Films that contain germanium: work function and density of states near the Fermi level

The table lists the work function and density of states near the Fermi level of 9 films that contain germanium, calculated with revPBE in VASP. Structural relaxation preceded the calculations and was done with PBEsol.

\begin{tabular}{lrrrr}
\hline
crystal & crystal structure & film & work function (eV) & DOS within 0.2 eV of the Fermi level (states/eV per atom) \\
\hline
CoPtSiGe(001) & P2\_1 & 11.0 Å & 4.977 & 0.427 \\
Si2GeC(11-20) & R3m & 5.3 Å & 4.890 & 0.464 \\
HfTiSi2Ge2(100) & C2 & 8.7 Å & 3.967 & 0.479 \\
CoPdGe2(100) & Pmn2\_1 & 10.2 Å & 4.380 & 0.499 \\
WSiGe(100) & C2/m & 4.1 Å & 4.615 & 0.508 \\
Ge2As3P5(11-20) & – & 9 Å, Ge at the surface & 4.646 & 0.543 \\
NiGe(001) & Pnma & 5.7 Å & 4.188 & 0.550 \\
YAl2Ge2(11-20) & P-3m1 & 8.5 Å & 3.874 & 0.589 \\
Ti2SiGe(010) & P-6m2 & 5.2 Å & 3.683 & 0.872 \\
\hline
\end{tabular}

The work function is largest for CoPtSiGe(001) (4.977 eV) and smallest for Ti2SiGe(010) (3.683 eV). Crystals with a larger work function tend to have a lower density of states near the Fermi level. The tendency does not hold for Ge2As3P5(11-20) and HfTiSi2Ge2(100). The work function of Ge2As3P5(11-20), 4.646 eV, is larger than that of HfTiSi2Ge2(100), 3.967 eV, but its density of states near the Fermi level, 0.543 states/eV per atom, is higher than the 0.479 states/eV per atom of HfTiSi2Ge2(100).